Calculated band gaps are given for 8 crystals of space group Pm that contain arsenic. The calculations used PBE and were run in SIESTA. Structures were taken from a prior relaxation with PBEsol. The column of mean atomic mass is included for reference and is determined by composition alone.

```
crystal         mean atomic mass (u)  band gap (eV)
Al3Ga5Sb6As2                      82            0.0
Al3Ga4InSb4As4                    79            0.2
LaYCo4Cu4As4                      73            0.0
Al5GaAs6                          55            1.5
Al3Ga4InSbAs7                     70            0.3
AlGa7Sb2As6                       76            0.0
Al3Ga4InAs8                       67            0.8
Ga2In2SbAs3                       89            0.0
```

The 5 crystals that contain antimony have a mean band gap of 0.1 eV. For the others the mean is 0.8 eV. A higher mean atomic mass mostly goes with a smaller band gap in this set. A counterexample is Al3Ga4InSb4As4 against LaYCo4Cu4As4: its mean atomic mass is higher (79 u against 73 u), but its band gap of 0.2 eV is larger than the 0.0 eV of LaYCo4Cu4As4.